We calculated densities of states near the Fermi level for 11 crystals that contain tin with optB86b-vdW, running VASP. The values follow. All calculations use structures relaxed with r2SCAN. The mean atomic masses are fixed by the formulas and were not calculated.

| crystal | structure | mean atomic mass (u) | DOS within 0.2 eV of the Fermi level (states/eV per atom) |
|---|---|---|---|
| HfAgSn | P-62m | 135.0 | 0.798 |
| Si3Sn2Pb3 | P3m1 | 117.9 | 0.451 |
| Cu3Sn | Pmmn | 77.3 | 0.264 |
| SiSn2Pb | P2_1/m | 118.2 | 0.112 |
| GeSn2Pb3 | P3m1 | 155.3 | 0.200 |
| Si5Ge3Sn2 | R3m | 59.6 | 0.040 |
| Ge5Sn3 | R3m | 89.9 | 0.114 |
| SiSn2C | P2_1/m | 69.4 | 0.083 |
| Si3GeSn2 | Imm2 | 65.7 | 0.070 |
| Ge5Sn | P3m1 | 80.3 | 0.053 |
| Si2GeSnC2 | Cm | 45.3 | 0.074 |

Mean atomic mass and density of states near the Fermi level tend to rise together in this table. An exception is SiSn2Pb. Its mean atomic mass, 118.2 u, is higher than that of Cu3Sn, 77.3 u, but its density of states near the Fermi level, 0.112 states/eV per atom, is lower than the 0.264 states/eV per atom of Cu3Sn. The density of states near the Fermi level averages 0.092 states/eV per atom among the 6 crystals that contain germanium and 0.342 states/eV per atom among the rest. With mean atomic mass 117.9 u for Si3Sn2Pb3 and 118.2 u for SiSn2Pb, the two are close, yet their densities of states near the Fermi level differ clearly: 0.451 states/eV per atom against 0.112 states/eV per atom.